Computed values of formation energy and effective electron mass for crystals that contain gallium

For this report I calculated the formation energy and effective electron mass of 11 crystals that contain gallium with PBE, using Quantum ESPRESSO 7.5, and the results are collected in the table. I did not calculate the mean atomic mass, since it can be worked out from the chemical formula alone.

| crystal | formation energy (eV/atom) | electron mass (mₑ) | mean atomic mass (u) |
|---|---|---|---|
| Sc2Ga2SiO8 (C2/m) | -2.6286 | 0.47 | 30 |
| BaLaGaO4 (I4mm) | -2.6140 | 0.65 | 59 |
| Al2GaInO6 (R3) | -2.2858 | 0.29 | 33 |
| ScAlGa4In2O12 (P1) | -1.9974 | 0.25 | 39 |
| Ga2Ge2O7 (C2/c) | -1.6896 | 0.29 | 36 |
| Ga2CdO4 (spinel) | -1.6138 | 0.19 | 45 |
| Al5GaN6 (R3) | -1.2287 | 0.28 | 24 |
| GaAlN2 (P-4m2) | -0.9074 | 0.24 | 31 |
| Al2Ga3InN6 (P3m1) | -0.6216 | 0.19 | 38 |
| Al2Ga6P7N (Pm) | -0.4127 | 0.15 | 44 |
| Ga4As3P (P-43m) | -0.3629 | 0.03 | 67 |

I found the highest formation energy for Ga4As3P, at -0.3629 eV/atom, while the lowest belongs to Sc2Ga2SiO8, at -2.6286 eV/atom. There is a rough trend in the table. The crystals with a higher formation energy usually have a smaller effective electron mass. For GaAlN2 and Ga2CdO4, the relation is reversed. The formation energy of GaAlN2 is higher (-0.9074 eV/atom against -1.6138 eV/atom), but its effective electron mass is larger (0.24 mₑ against 0.19 mₑ). Averaged over the 6 crystals that contain oxygen, the formation energy is -2.1382 eV/atom. For the remaining crystals the average is -0.7067 eV/atom.